Calculated Debye temperature and elastic constant C33 of crystals that contain niobium

For each of 7 crystals that contain niobium the table gives Debye temperature and elastic constant C33 from WC calculations run in SIESTA 5.4.2.

```
crystal          elastic Debye temperature (K)  C33 (GPa)
NbSi2 (I4/mmm)                             660      400.9
ScNbB4 (P6/mmm)                           1047      440.9
Li2NbF6 (P-31m)                            452      105.4
NbWSi (P-62m)                              444      341.9
NbP (I4_1md)                               549      275.2
NbAs (I4_1md)                              427      224.6
LiNbO3 (R3c)                               570      230.3
```

Of all entries, ScNbB4 reaches the highest Debye temperature, 1047 K, while NbAs has the lowest Debye temperature, 427 K. A higher elastic constant C33 generally goes with a higher Debye temperature here, though not in every case. An exception: NbWSi has a higher elastic constant C33 than LiNbO3 (341.9 GPa against 230.3 GPa), yet its Debye temperature is lower (444 K against 570 K).